### Calculated maximum atomic spin moment and band gap of crystals that contain manganese

Using GPAW at the LDA level, we obtain the maximum atomic spin moment and band gap of 9 crystals that contain manganese, listed in the table. The structures come from a prior relaxation with rev-vdW-DF2.

| crystal | structure | max. spin moment of an atom (μB) | band gap (eV) |
|---|---|---|---|
| MnCl2 | C2/m | 4.26 | 1.4 |
| Li2Mn3F8 | R-3m | 4.42 | 1.5 |
| MnBiTe3 | C2/m | 2.75 | 0.0 |
| NbMnI6 | P-31m | 3.90 | 0.0 |
| MnI2 | CdI2 type | 4.22 | 0.7 |
| MnBiSe3 | C2/m | 2.65 | 0.0 |
| MnBiS3 | C2/m | 2.42 | 0.4 |
| MnI2 | C2/m | 4.16 | 0.9 |
| MnBr2 | C2/m | 4.23 | 1.3 |

The band gap and the maximum atomic spin moment tend to move together: where the band gap is larger, the maximum atomic spin moment is usually larger too. A comparison of MnBiS3 and MnBiTe3 runs against this tendency. MnBiS3 has the larger band gap of the two (0.4 eV against 0.0 eV), while its maximum atomic spin moment (2.42 μB) is smaller than that of MnBiTe3 (2.75 μB).

Along the series MnCl2 1.4 eV, MnBr2 1.3 eV, MnI2 (C2/m) 0.9 eV, where only one element moves down its group, the band gap falls at each step. Grouping the 3 crystals that contain bismuth gives a mean band gap of 0.1 eV. Outside this group the mean is 1.0 eV.